# Computed elastic constant C11, bulk modulus and heat capacity at 300 K for crystals of three elements

Values for elastic constant C11, bulk modulus and heat capacity at 300 K of 8 crystals of three elements come from PET-OMAD-S calculations run in UPET 0.3.1.

```
crystal            C11 (GPa)  bulk modulus (GPa)  isobaric heat capacity at 300 K (J/(K·mol of atoms))
BaCu2Se2 (I4/mmm)     107.03                59.6                                                    26
LaAgSb2 (P4/nmm)      108.91                66.5                                                    25
RbLaO2 (R-3m)         180.14                88.6                                                    23
Li2GaPd (F-43m)        87.63                72.7                                                    23
LiNi2P2 (I4/mmm)      198.97               127.3                                                    22
CoAsS (P2_13)         324.23               146.3                                                    22
ZrTiC2 (P4/mmm)       415.66               223.4                                                    19
InB2N3 (P3m1)         323.07               223.8                                                    15
```

InB2N3 tops the table in bulk modulus with 223.8 GPa, while BaCu2Se2 sits at the bottom with 59.6 GPa. The heat capacity at 300 K and the bulk modulus tend to move in opposite directions: higher heat capacity at 300 K, lower bulk modulus.